This table collects maximum gap near the Fermi level and distance to the site's neighbours for 12 arsenic-doped crystals, each calculated with PBEsol in the unnamed plane-wave code.

```
crystal     crystal structure                                                                defect  max. gap near the Fermi level (eV)  mean distance to neighbours (Å)
Na2In3AgS6               C2/m                                            As-doped, cell of 36 atoms                                0.55                           2.7711
PtS                  P4_2/mmc  As-doped, −0.75% biaxial strain in the (001) plane, cell of 32 atoms                                0.52                           2.3716
MoS2                        –                                     As-doped, sheet, cell of 36 atoms                                1.73                           2.5614
Bi2SeO2                I4/mmm                                            As-doped, cell of 45 atoms                                0.56                           1.9667
HfGeO4                 P6_3mc                                            As-doped, cell of 36 atoms                                2.05                           2.5349
In2Se3                      –                                     As-doped, sheet, cell of 30 atoms                                0.67                           2.6985
ZnS                       R3m                                            As-doped, cell of 30 atoms                                1.68                           2.3830
In2TeSe                     –                                     As-doped, sheet, cell of 36 atoms                                1.09                           2.6192
Pb5Te2Se2S                R3m                                            As-doped, cell of 30 atoms                                0.23                           2.9740
Li2O                     Pnma                                            As-doped, cell of 48 atoms                                3.57                           2.3837
SrCu2S2                I4/mmm                                            As-doped, cell of 25 atoms                                0.68                           2.4056
ZnP2                   Pna2_1                                            As-doped, cell of 24 atoms                                1.25                           2.3689
```

In this table, maximum gap near the Fermi level and distance to the site's neighbours show no clear relation. Split by whether they contain oxygen, the crystals differ in mean distance to the site's neighbours: 2.2951 Å for those 3, 2.5726 Å for the others.